Using MACE with MACE-MPA-0, we computed the formation energy, density and mean nearest-neighbour distance of 14 crystals that contain copper, and the table reports the results. The mean atomic mass in the table is not a result of the calculations but follows directly from the formula.

| crystal | formation energy (eV/atom) | density (g/cm³) | mean nearest-neighbour distance (Å) | mean atomic mass (u) |
|---|---|---|---|---|
| Ta3Nb3Co4Cu2 (I4/mmm) | -0.0352 | 11.32 | 2.68 | 98.70 |
| CuAgSnBi (P3m1) | 0.0517 | 8.96 | 2.74 | 124.78 |
| CoNi2Cu (P2/m) | 0.0770 | 8.90 | 2.49 | 59.97 |
| Zn4Cu (C2/m) | -0.0389 | 7.73 | 2.62 | 65.01 |
| La2CuAgGe4 (P-4m2) | -0.4306 | 6.73 | 2.81 | 92.47 |
| La2TiCuO6 (Fm-3m) | -2.8210 | 6.57 | 2.11 | 48.52 |
| CaCu5 (P6/mmm) | -0.1276 | 6.44 | 2.59 | 59.63 |
| InCuSnO4 (Imma) | -1.3067 | 6.44 | 2.07 | 51.58 |
| Al2CoCu2 (Imm2) | -0.1399 | 6.29 | 2.48 | 48.00 |
| Al2CuAg (P3m1) | -0.0194 | 6.04 | 2.65 | 56.34 |
| Al2CoCu (Heusler) | -0.3844 | 6.03 | 2.51 | 44.11 |
| GaCuO2 (R3m) | -1.1867 | 5.44 | 1.92 | 41.32 |
| Al8Cu3Ru (C2) | -0.2692 | 4.64 | 2.52 | 42.30 |
| Cu2GeS3 (Cc) | -0.3300 | 4.39 | 2.27 | 49.32 |

In general, the mean atomic mass is higher where the mean nearest-neighbour distance is larger, with some exceptions. Compared with InCuSnO4, Al8Cu3Ru has a larger mean nearest-neighbour distance (2.52 Å versus 2.07 Å) but a mean atomic mass that is lower (42.30 u versus 51.58 u), contrary to the general tendency.

A further exception is found for Al2CoCu and Cu2GeS3: Al2CoCu has the larger mean nearest-neighbour distance (2.51 Å against 2.27 Å), yet its mean atomic mass of 44.11 u is lower than the value of 49.32 u for Cu2GeS3. The values of the mean nearest-neighbour distance span a range between GaCuO2, at 1.92 Å, and La2CuAgGe4, at 2.81 Å. Although the mean nearest-neighbour distance of Ta3Nb3Co4Cu2 (2.68 Å) is close to that of Al2CuAg (2.65 Å), their mean atomic masses differ clearly, at 98.70 u and 56.34 u.